Lattice parameter c, Debye temperature and lattice parameter b for a set of crystals of space group P2/c that contain oxygen

This table gives calculated lattice parameter c, Debye temperature and lattice parameter b for 6 crystals of space group P2/c that contain oxygen. The method is r2SCAN, and the calculations were done in the unnamed code.

```json
[
  {"crystal": "LaTaO4", "c (Å)": 5.480, "elastic Debye temperature (K)": 398, "b (Å)": 5.721},
  {"crystal": "LaNbO4", "c (Å)": 5.497, "elastic Debye temperature (K)": 431, "b (Å)": 5.711},
  {"crystal": "LuNbO4", "c (Å)": 5.246, "elastic Debye temperature (K)": 436, "b (Å)": 5.358},
  {"crystal": "TaInO4", "c (Å)": 5.168, "elastic Debye temperature (K)": 442, "b (Å)": 5.799},
  {"crystal": "YNbO4", "c (Å)": 5.313, "elastic Debye temperature (K)": 514, "b (Å)": 5.430},
  {"crystal": "ScNbO4", "c (Å)": 5.093, "elastic Debye temperature (K)": 560, "b (Å)": 5.688}
]
```

Where the lattice parameter c is larger, the Debye temperature is mostly lower. Compare LaNbO4 with LaTaO4. With 5.497 Å against 5.480 Å, LaNbO4 has the larger lattice parameter c. Its Debye temperature, however, is higher, at 431 K against 398 K. At one end of the Debye temperature column stands ScNbO4 with 560 K. At the other end stands LaTaO4 with 398 K.